**Results for crystals of space group R-3m: band gaps**

Using Quantum ESPRESSO with PBE, we computed band gaps for 9 crystals of space group R-3m. The values follow. All crystal structures had been relaxed with PBEsol before these calculations. Mean atomic masses come directly from the formulas, not from the calculations.

```
crystal     band gap (eV)  mean atomic mass (u)
NaAgF2               1.45                  42.2
Pb5Te2S3             0.42                 138.7
Al3InN4              2.78                  31.5
Cu3Ru2               0.00                  78.6
LiCu3O2              1.27                  38.3
Sr2Zn4InTl           0.00                  94.5
Y4InN5               0.72                  54.0
SnPb4Te5             0.53                 158.6
Ta5Al2C3             0.00                  99.5
```

Broadly, a crystal with a higher mean atomic mass has a smaller band gap. This does not hold for SnPb4Te5 and Cu3Ru2. Although SnPb4Te5 has the higher mean atomic mass (158.6 u against 78.6 u), its band gap of 0.53 eV is larger than the 0.00 eV of Cu3Ru2. In a further exception, the mean atomic mass of Pb5Te2S3 is higher than that of Sr2Zn4InTl, 138.7 u against 94.5 u, while its band gap is larger, 0.42 eV against 0.00 eV.